## Calculated distance to the site's neighbours and density of states near the Fermi level of vanadium-doped crystals

The following table gives calculated values for 12 vanadium-doped crystals: the distance to the site's neighbours and density of states near the Fermi level, obtained with PBEsol in the unnamed plane-wave code.

| crystal | crystal structure | defect | mean distance to neighbours (Å) | DOS within 0.4 eV of the Fermi level (states/eV per atom) |
|---|---|---|---|---|
| TiAl2 | I4_1/amd | V-doped, cell of 24 atoms | 2.7873 | 0.50 |
| ZrTaNb2N4 | P3m1 | V-doped, cell of 32 atoms | 2.1550 | 0.27 |
| MnO2 | rutile | V-doped, cell of 24 atoms | 1.8694 | 0.23 |
| TiIr3 | Cu3Au type | V-doped, cell of 32 atoms | 2.6840 | 0.69 |
| TaMo3Se8 | – | V-doped, sheet, cell of 36 atoms | 2.4659 | 0.46 |
| W2B | I4/mcm | V-doped, cell of 24 atoms | 2.7240 | 0.54 |
| TiAl4Mo | C2/m | V-doped, cell of 24 atoms | 2.7822 | 0.51 |
| YNbN2 | P6_3/mmc | V-doped, cell of 32 atoms | 2.1980 | 0.05 |
| Ta2Nb2C3 | R3m | V-doped, cell of 28 atoms | 2.0149 | 0.38 |
| Pd | fcc | V-doped, cell of 27 atoms | 2.6909 | 1.48 |
| TaNbN2 | P-6m2 | V-doped, cell of 36 atoms | 2.1538 | 0.21 |
| HfTi3CN3 | R3m | V-doped, +4.5% biaxial strain in the (0001) plane, cell of 32 atoms | 2.1765 | 0.38 |

There is a general trend in the table. When the density of states near the Fermi level is higher, the distance to the site's neighbours is in most cases larger as well. Not every pair follows the tendency. V-doped Ta2Nb2C3 has the higher density of states near the Fermi level (0.38 states/eV per atom, compared with 0.05 states/eV per atom for V-doped YNbN2), yet its distance to the site's neighbours is smaller (2.0149 Å, compared with 2.1980 Å). Among the crystals, 4 contain niobium. Their mean distance to the site's neighbours is 2.1304 Å, while the other crystals have a mean of 2.5225 Å.